For 6 films that contain hafnium, ionisation energy and minimum direct gap were computed at the PBEsol level with GPAW 26.7.0, as listed below. The crystal structures had been relaxed with r2SCAN before these calculations.

<table>
<tr><th>crystal</th><th>crystal structure</th><th>film</th><th>ionisation energy (eV)</th><th>minimum direct gap (eV)</th></tr>
<tr><td>HfSiC2(11-20)</td><td>R3m</td><td>8.2 Å</td><td>3.84</td><td>0.80</td></tr>
<tr><td>ZrHfS4(100)</td><td>I-4m2</td><td>5.1 Å</td><td>6.26</td><td>1.50</td></tr>
<tr><td>HfTiO4(010)</td><td>P2_12_12</td><td>10.1 Å</td><td>6.77</td><td>2.74</td></tr>
<tr><td>ZrHfTi2O8(100)</td><td>Imm2</td><td>10.1 Å</td><td>7.12</td><td>1.77</td></tr>
<tr><td>HfO2(001)</td><td>Pbca</td><td>5.0 Å</td><td>7.44</td><td>3.22</td></tr>
<tr><td>HfSnO4(110)</td><td>I4_1md</td><td>9.6 Å</td><td>7.92</td><td>2.31</td></tr>
</table>

Of all entries, HfSnO4(110) reaches the highest ionisation energy (7.92 eV), while HfSiC2(11-20) has the lowest (3.84 eV). The ionisation energy and the minimum direct gap tend to increase together across the table. Counterexample: ZrHfTi2O8(100), ionisation energy 7.12 eV, minimum direct gap 1.77 eV, against HfTiO4(010), ionisation energy 6.77 eV, minimum direct gap 2.74 eV. The ionisation energy is higher for ZrHfTi2O8(100), the minimum direct gap smaller.